Crystals that contain chromium: net spin moment per atom and density of states near the Fermi level

We start with a table of 17 crystals that contain chromium. Its columns show the net spin moment per atom and density of states near the Fermi level, each calculated with FLEUR at the LDA level. Before these calculations, the crystal structures were relaxed with a different method, PBE.

| crystal | structure | net moment per atom (μB) | DOS within 0.2 eV of the Fermi level (states/eV per atom) |
|---|---|---|---|
| CrTe | NiAs type | 0.00 | 1.3 |
| ZrCrRu2 | P4/mmm | 0.51 | 1.1 |
| Cr3Fe3Sn2 | P-6m2 | 0.81 | 0.9 |
| HfCrN | Cmmm | 0.00 | 0.9 |
| CrMoC2 | R-3m | 0.35 | 0.8 |
| VCrN2 | P4/mmm | 0.39 | 0.8 |
| MnCrTe2 | Imm2 | 1.88 | 0.7 |
| Cr2CuS4 | C2/m | 0.26 | 0.7 |
| TiCr2Ge6 | C222 | 0.10 | 0.7 |
| MnCrSe2 | Imm2 | 1.87 | 0.7 |
| CrMoB4 | Immm | 0.19 | 0.6 |
| Ta2CrN3 | Immm | 0.39 | 0.6 |
| Nb2CrN3 | Immm | 0.40 | 0.6 |
| Cr2CuS4 | P2/m | 0.72 | 0.6 |
| NbCrW3N5 | P3m1 | 0.00 | 0.6 |
| CrAu4 | I4/m | 0.73 | 0.6 |
| Zr2HfCrN4 | R3m | 0.24 | 0.3 |

Knowing the density of states near the Fermi level of a crystal in this table tells us little about its net spin moment per atom.